The table below lists the minimum direct gap, density and lattice parameter b of 7 crystals of space group Pmmm that contain iodine, all calculated at the PBEsol level with Quantum ESPRESSO 7.5.

| crystal | minimum direct gap (eV) | density (g/cm³) | b (Å) |
|---|---|---|---|
| NaZnHI2 | 1.086 | 4.8 | 4.025 |
| CsPbI2Br | 2.167 | 5.1 | 5.820 |
| CsSnI2Br | 1.488 | 4.6 | 5.693 |
| CsCaI2Br | 3.558 | 4.1 | 5.539 |
| CsGeI2Br | 1.700 | 4.8 | 5.416 |
| CsCdI2Br | 1.346 | 5.1 | 5.460 |
| CsPbIBrCl | 1.284 | 4.7 | 5.903 |

Within this table, the lattice parameter b and the minimum direct gap show no clear relation to one another. In the series CsGeI2Br 5.416 Å, CsSnI2Br 5.693 Å, CsPbI2Br 5.820 Å, only one element changes, moving down a group of the periodic table, and the lattice parameter b rises at each step.